## Computed maximum gap near the Fermi level and distance to the site's neighbours of point defects in crystals that contain oxygen

The following 20 point defects in crystals that contain oxygen were calculated with PBE in VASP. The table gives their maximum gap near the Fermi level and distance to the site's neighbours.

\begin{tabular}{lrrrr}
\hline
crystal & crystal structure & defect & max. gap near the Fermi level (eV) & mean distance to neighbours (Å) \\
\hline
TiSiO4 & I-4 & Al-doped, cell of 24 atoms & 4.119 & 1.76 \\
BaTiO3 & Amm2 & 16.7\% Cl, +0.5\% biaxial strain in the (001) plane & 1.840 & 2.43 \\
InHO2 & Pmn2\_1 & Zn-doped, cell of 32 atoms & 1.735 & 2.15 \\
AlIn3O6 & R3 & Mo-doped, cell of 40 atoms & 1.732 & 2.12 \\
TiO2 & Pnma & V-doped, cell of 24 atoms & 2.347 & 1.87 \\
Si2N2O & Cmc2\_1 & C-doped, cell of 30 atoms & 3.486 & 1.82 \\
LiInO2 & I4\_1/amd & Sn-doped, cell of 32 atoms & 1.412 & 2.14 \\
Li2NbSbO6 & R3 & Pb-doped, cell of 40 atoms & 1.442 & 2.52 \\
ZnAl4CdO8 & F-43m & 25\% Ge & 1.710 & 2.09 \\
LaGaO3 & R-3c & 16.7\% F & 2.002 & 2.38 \\
HfZn2SnO6 & R3 & Sb-doped, cell of 40 atoms & 1.854 & 2.13 \\
Si2GeO6 & C2 & 25\% Al & 4.088 & 1.75 \\
AlGaO3 & R3c & Ti-doped, cell of 40 atoms & 3.812 & 2.05 \\
MgZn2O3 & P3m1 & 5.56\% N & 1.180 & 2.02 \\
ScAl3O6 & R3 & Zr-doped, cell of 40 atoms & 4.975 & 2.17 \\
SnSiO4 & C222\_1 & Ge-doped, cell of 24 atoms & 3.119 & 1.76 \\
Ni3TeO6 & R3 & Li-doped, cell of 40 atoms & 0.468 & 2.17 \\
LiO & P6\_3/mmc & S-doped, cell of 32 atoms & 1.522 & 1.74 \\
WO3 & P4/nmm & 25\% Ta & 1.167 & 1.95 \\
BaZrO3 & I4/mcm & 16.7\% Cl & 2.721 & 2.60 \\
\hline
\end{tabular}

The data give no clear connection between maximum gap near the Fermi level and distance to the site's neighbours. The 4 crystals that contain silicon have a mean maximum gap near the Fermi level of 3.703 eV, against 1.995 eV for the others.